Calculations with rSCAN, run in VASP 6.6.1, gave the band gap, electron affinity and ionisation energy of 6 films with (11-20) faces that contain sulfur, which are listed in the table. Before these calculations, the structures were relaxed with r2SCAN.

```json
[
  {"crystal": "Zn2BeS3(11-20)", "crystal structure": "P3m1", "film": "7.3 Å", "band gap (eV)": 3.52, "electron affinity (eV)": 3.02, "ionisation energy (eV)": 6.54},
  {"crystal": "Mg3Se2S(11-20)", "crystal structure": "P3m1", "film": "4.1 Å", "band gap (eV)": 3.30, "electron affinity (eV)": 3.11, "ionisation energy (eV)": 6.40},
  {"crystal": "NaYS2(11-20)", "crystal structure": "R-3m", "film": "7.9 Å", "band gap (eV)": 2.82, "electron affinity (eV)": 2.45, "ionisation energy (eV)": 5.27},
  {"crystal": "CsLiS(11-20)", "crystal structure": "P6_3/mmc", "film": "8.5 Å", "band gap (eV)": 2.53, "electron affinity (eV)": 1.31, "ionisation energy (eV)": 3.85},
  {"crystal": "NaBiS2(11-20)", "crystal structure": "R-3m", "film": "16.3 Å", "band gap (eV)": 1.90, "electron affinity (eV)": 3.15, "ionisation energy (eV)": 5.05},
  {"crystal": "SnPb4TeS4(11-20)", "crystal structure": "R3m", "film": "4.2 Å", "band gap (eV)": 1.55, "electron affinity (eV)": 3.19, "ionisation energy (eV)": 4.73}
]
```

The band gap and the ionisation energy mostly rose together: crystals with a larger band gap generally showed a higher ionisation energy. Against this tendency, CsLiS(11-20) had a larger band gap than NaBiS2(11-20) (2.53 eV against 1.90 eV) but an ionisation energy that was lower (3.85 eV against 5.05 eV). Zn2BeS3(11-20) gave the largest band gap of all the crystals listed (3.52 eV), and SnPb4TeS4(11-20) gave the smallest band gap (1.55 eV).